Below are calculated mean nearest-neighbour distance, maximum zone-centre phonon frequency without LO shift and minimum optical phonon frequency for 9 crystals of three elements. The calculations used LDA and ran in CP2K.

| crystal | mean nearest-neighbour distance (Å) | max. phonon at Γ, no LO shift (cm⁻¹) | min. optical phonon at Γ (cm⁻¹) |
|---|---|---|---|
| Si2GeSn (P-4m2) | 2.4413 | 385.7 | 80.8 |
| AlB3As4 (P-43m) | 2.1364 | 648.5 | 144.4 |
| Al4AsP3 (Pmm2) | 2.3611 | 443.2 | 99.8 |
| AlGa3Sb4 (P-4m2) | 2.6261 | 338.0 | 47.5 |
| InSnTe2 (P4/mmm) | 3.0900 | 106.5 | 34.9 |
| AlInP2 (R3m) | 2.3898 | 426.3 | 77.0 |
| Zn2SbI (P3m1) | 2.5993 | 225.1 | 32.8 |
| BSbP2 (P-3m1) | 2.1013 | 812.1 | −47.9 |
| TiCo2Bi (Heusler) | 2.6260 | 190.2 | −72.2 |

At the top for mean nearest-neighbour distance stands InSnTe2, with 3.0900 Å. At the bottom stands BSbP2, with 2.1013 Å. There is a clear trend. A higher maximum zone-centre phonon frequency without LO shift tends to come with a smaller mean nearest-neighbour distance. A few crystals may break it. The tendency does not hold for AlGa3Sb4 and Zn2SbI. With 338.0 cm⁻¹ against 225.1 cm⁻¹, AlGa3Sb4 has the higher maximum zone-centre phonon frequency without LO shift, but with 2.6261 Å against 2.5993 Å, its mean nearest-neighbour distance is larger.

Look for negative numbers among the phonon frequencies. Each one stands for an imaginary frequency. Its presence means this form of the crystal is not stable.